Films with (001) faces: calculated band gap and ionisation energy

Using r2SCAN in VASP 6.6.1, we computed the band gap and ionisation energy of 10 films with (001) faces. The table summarizes what came out. The structures used here were first relaxed with PBE. The tabulated values were then calculated on those fixed structures.

```json
[
  {"crystal": "TaAlO4(001)", "crystal structure": "C2/m", "film": "6.2 Å", "band gap (eV)": 4.79, "ionisation energy (eV)": 7.1},
  {"crystal": "Al4GeO8(001)", "crystal structure": "C2/m", "film": "7.6 Å", "band gap (eV)": 2.24, "ionisation energy (eV)": 6.9},
  {"crystal": "ScAlO3(001)", "crystal structure": "Pnma", "film": "7.5 Å", "band gap (eV)": 4.16, "ionisation energy (eV)": 6.8},
  {"crystal": "MgH2(001)", "crystal structure": "rutile", "film": "15.0 Å", "band gap (eV)": 3.98, "ionisation energy (eV)": 5.7},
  {"crystal": "Ge(001)", "crystal structure": "P4_32_12", "film": "8.9 Å, H-capped", "band gap (eV)": 1.60, "ionisation energy (eV)": 5.3},
  {"crystal": "RuP4(001)", "crystal structure": "P-1", "film": "11.7 Å", "band gap (eV)": 0.43, "ionisation energy (eV)": 5.1},
  {"crystal": "ZnAs(001)", "crystal structure": "Pbca", "film": "7.6 Å", "band gap (eV)": 1.13, "ionisation energy (eV)": 5.0},
  {"crystal": "MgO(001)", "crystal structure": "Pm-3n", "film": "9.4 Å", "band gap (eV)": 1.06, "ionisation energy (eV)": 4.5},
  {"crystal": "SnSe(001)", "crystal structure": "rock salt", "film": "6.0 Å", "band gap (eV)": 0.98, "ionisation energy (eV)": 4.3},
  {"crystal": "LuN(001)", "crystal structure": "–", "film": "10 Å, Lu at the surface", "band gap (eV)": 0.73, "ionisation energy (eV)": 3.4}
]
```

In most rows, a larger band gap is paired with a higher ionisation energy. Treat this as a tendency, not a rule. A counterexample: MgO(001) (band gap 1.06 eV, ionisation energy 4.5 eV) and RuP4(001) (band gap 0.43 eV, ionisation energy 5.1 eV). The band gap of MgO(001) is larger, yet its ionisation energy is lower.

Of the crystals listed, TaAlO4(001) has the largest band gap (4.79 eV) and RuP4(001) has the smallest band gap (0.43 eV). For the 3 crystals that contain aluminium, the mean band gap comes to 3.73 eV. For all others it comes to 1.42 eV.